Recorded below are the density and formation energy of 12 crystals that contain cadmium. Every value was calculated with r2SCAN using the unnamed plane-wave code.

```
crystal              density (g/cm³)  formation energy (eV/atom)
ThCdIr (P-62m)                 13.28                     -0.6661
Zn4Cd8Te4Se3S5 (P1)             5.27                     -0.7079
CdGe2SnP4 (I-4)                 4.51                      0.0549
Ta2ZnCdO7 (Imma)                7.96                     -2.4518
Sc2CdSnO6 (P-6m2)               5.25                     -2.4414
AlCd2AgO4 (I-42m)               6.14                     -1.6263
MgCdPb2N4 (I-4)                 7.85                      0.2771
In2Cd5Ag (I4/mmm)               8.53                      0.0306
Cd2SnSe3 (P-3m1)                6.59                     -0.5792
CdSnS2 (P4/mmm)                 5.51                     -0.5486
ThLa2Cd3Ir3 (Amm2)             11.49                     -0.6264
GaCdCuS3 (Cc)                   4.58                     -0.7342
```

No crystal in the table exceeds ThCdIr in density (13.28 g/cm³), and none falls below CdGe2SnP4 (4.51 g/cm³). Ordering the crystals by formation energy does not bring the density into any recognisable order. The 3 crystals that contain sulfur have a mean density of 5.12 g/cm³, the remainder one of 7.96 g/cm³.

Calculations such as these leave open whether all of the crystals can be produced. Some exist only on paper.